# Computed Poisson's ratio, Young's modulus and static permittivity for crystals that contain iodine

For 8 crystals that contain iodine I have computed the Poisson's ratio, Young's modulus and static permittivity with PBE+D3(BJ), using the unnamed code. The results are collected in the table below.

```
crystal	Poisson's ratio	Young's modulus (GPa)	static relative permittivity
ZrHf3P4I4 (P3m1)	0.20	58.5	18.6
Zr3HfP4I4 (P3m1)	0.20	57.9	19.3
BiSbS2I2 (Pmn2_1)	0.26	31.7	44.3
Sc2I3Br3 (R3)	0.23	22.3	8.8
CaPb3I8 (P-3m1)	0.28	18.1	12.8
ZrHfI8 (P2)	0.24	17.6	8.3
Be2IBr3 (Cm)	0.24	14.7	4.2
Be2I3Br (Cm)	0.23	14.6	4.6
```

No crystal in the table exceeds BiSbS2I2 in static permittivity (44.3), and none falls below Be2IBr3 (4.2). Looking down the table, I see that the crystals with a higher static permittivity mostly show a higher Young's modulus too. Consider BiSbS2I2 and ZrHf3P4I4. The static permittivity is 44.3 for BiSbS2I2 and 18.6 for ZrHf3P4I4, so BiSbS2I2 has the higher static permittivity. Its Young's modulus, however, is lower: 31.7 GPa, as against 58.5 GPa. The mean static permittivity is 5.9 for the 3 crystals that contain bromine and 20.7 for all the others.